For 6 point defects in crystals that contain hafnium, the maximum atomic spin moment and gap between filled and empty levels were calculated with B3LYP. The calculations were done in VASP 6.6.1. The table shows the results. The structures used here come from an earlier relaxation with r2SCAN.

```json
[
  {"crystal": "HfSn3O8", "crystal structure": "C222", "defect": "4.17% N", "max. spin moment of an atom (μB)": 0.62, "gap between filled and empty levels (eV)": 3.3},
  {"crystal": "HfTiO4", "crystal structure": "P-42_1m", "defect": "N-doped, cell of 24 atoms", "max. spin moment of an atom (μB)": 0.54, "gap between filled and empty levels (eV)": 2.5},
  {"crystal": "HfVO4", "crystal structure": "Pmn2_1", "defect": "Bi-doped, cell of 24 atoms", "max. spin moment of an atom (μB)": 1.01, "gap between filled and empty levels (eV)": 2.2},
  {"crystal": "ZrHfO4", "crystal structure": "Pc", "defect": "La-doped, cell of 24 atoms", "max. spin moment of an atom (μB)": 0.55, "gap between filled and empty levels (eV)": 2.0},
  {"crystal": "HfTiAl4O10", "crystal structure": "Amm2", "defect": "10% N", "max. spin moment of an atom (μB)": 0.56, "gap between filled and empty levels (eV)": 0.9},
  {"crystal": "Mg4HfTiO8", "crystal structure": "P222_1", "defect": "Mg vacancy (site 2 of 3), cell of 27 atoms", "max. spin moment of an atom (μB)": 0.55, "gap between filled and empty levels (eV)": 0.0}
]
```

The maximum atomic spin moment ranges from 0.54 μB for N-doped HfTiO4 to 1.01 μB for Bi-doped HfVO4. The maximum atomic spin moment does not show a clear connection to the gap between filled and empty levels here. Compare N-doped HfTiO4 and the Mg vacancy in Mg4HfTiO8. Their maximum atomic spin moment is almost the same, 0.54 μB and 0.55 μB. Their gap between filled and empty levels is not, with 2.5 eV for N-doped HfTiO4 and 0.0 eV for the Mg vacancy in Mg4HfTiO8.